## Band gap, mean nearest-neighbour distance, maximum zone-centre phonon frequency without LO shift and formation energy for crystals that contain bromine

The following table gives band gap, mean nearest-neighbour distance, maximum zone-centre phonon frequency without LO shift and formation energy for 7 crystals that contain bromine. These are calculated values, obtained with VASP 6.6.1 at the PBEsol level.

```
crystal     structure  band gap (eV)  mean nearest-neighbour distance (Å)  max. phonon at Γ, no LO shift (cm⁻¹)  formation energy (eV/atom)
Cs2BrCl          R-3m           4.50                                 3.50                                113.24                      -1.954
In4BrCl3       P4/mmm           0.73                                 3.25                                163.25                      -0.742
CsRbPb2Br6     P4/mmm           1.42                                 3.17                                164.68                      -1.365
RbTlBr4        P2_1/c           0.95                                 2.83                                176.24                      -1.033
Ca2BrCl3        P-6m2           4.03                                 2.66                                294.13                      -2.196
RbAuBr4        P2_1/c           1.46                                 2.62                                248.43                      -0.891
Cu2BrCl        Pmc2_1           0.54                                 2.32                                249.91                      -0.374
```

A higher formation energy tends to go with a smaller band gap, although not in every case. This does not hold for every pair. Cs2BrCl has the higher formation energy (-1.954 eV/atom against -2.196 eV/atom for Ca2BrCl3), yet its band gap is larger: 4.50 eV against 4.03 eV.